Table of Fermi velocity and density of states near the Fermi level for crystals that contain zirconium

LDA calculations in VASP gave the Fermi velocity and density of states near the Fermi level listed here for 12 crystals that contain zirconium. Before these calculations, the structures had been relaxed with PBEsol.

```
crystal             mean Fermi velocity (×10⁵ m/s)  DOS within 0.2 eV of the Fermi level (states/eV per atom)
Zr2GaRh (Pmmm)                                3.62                                                        0.9
ZrNbCN (P4/mmm)                               7.84                                                        0.4
ScZrVMn (Pmmm)                                2.32                                                        1.8
ZrVSiC (R3m)                                  2.67                                                        0.8
ZrHfN2 (P4/mmm)                              10.14                                                        0.3
ZrCu (CsCl type)                              3.14                                                        1.3
ZrAg (P4/nmm)                                 4.79                                                        0.6
ZrCoN2 (R-3m)                                 2.96                                                        0.7
Zr3Al (Cu3Au type)                            3.41                                                        0.7
ZrCrCN (P4/mmm)                               3.35                                                        0.7
ZrTiN2 (R-3m)                                 6.75                                                        0.4
ZrHfCN (P4/mmm)                               8.44                                                        0.2
```

Of the crystals listed, ScZrVMn had the highest density of states near the Fermi level, 1.8 states/eV per atom, and ZrHfCN the lowest density of states near the Fermi level, 0.2 states/eV per atom. On the whole, a higher density of states near the Fermi level went with a lower Fermi velocity in this table. Against this tendency, Zr2GaRh had a higher density of states near the Fermi level than ZrCoN2 (0.9 states/eV per atom and 0.7 states/eV per atom) but a higher Fermi velocity (3.62 ×10⁵ m/s and 2.96 ×10⁵ m/s). Crystals that contain nitrogen, 6 in all, averaged 0.5 states/eV per atom in density of states near the Fermi level, against 1.0 states/eV per atom for the remaining ones.